**A computational survey of density and volume per atom in crystals that contain potassium**

The density and volume per atom of 9 crystals that contain potassium were determined by PET-MAD-S 1.6+D3(BJ) calculations in UPET 0.3.1 and are presented below. The mean atomic mass is fixed by the chemical formula and therefore does not depend on the calculations.

```
crystal	mean atomic mass (u)	density (g/cm³)	volume per atom (Å³)
KCoO2 (R-3m)	32.51	4.96	10.89
K2TaNbO6 (P4mm)	44.80	5.83	12.77
KNbS3 (R3m)	45.64	3.26	23.28
KLuS2 (R-3m)	69.55	4.80	24.04
K2CdCl2F2 (P4/mmm)	42.79	2.83	25.14
CsKAgSbCl6 (F-43m)	61.43	3.44	29.61
K4BeAs2 (R-3m)	45.04	2.27	33.00
K4CdAs2 (R-3m)	59.81	2.66	37.34
KNaTe (half-Heusler)	63.23	2.77	37.85
```

Of all entries, KNaTe shows the largest volume per atom, 37.85 Å³, whereas the volume per atom of KCoO2, 10.89 Å³, is the smallest. With some exceptions, the crystals with a larger volume per atom show a lower density. One departure from the trend concerns KNaTe and K4BeAs2: the volume per atom of KNaTe is larger (37.85 Å³ versus 33.00 Å³), yet its density (2.77 g/cm³) is higher than that of K4BeAs2 (2.27 g/cm³). The atoms of KNaTe occupy more space than those of K4BeAs2, yet KNaTe is denser. The explanation lies in the heavier atoms of KNaTe, whose mean atomic mass of 63.23 u exceeds the 45.04 u of K4BeAs2.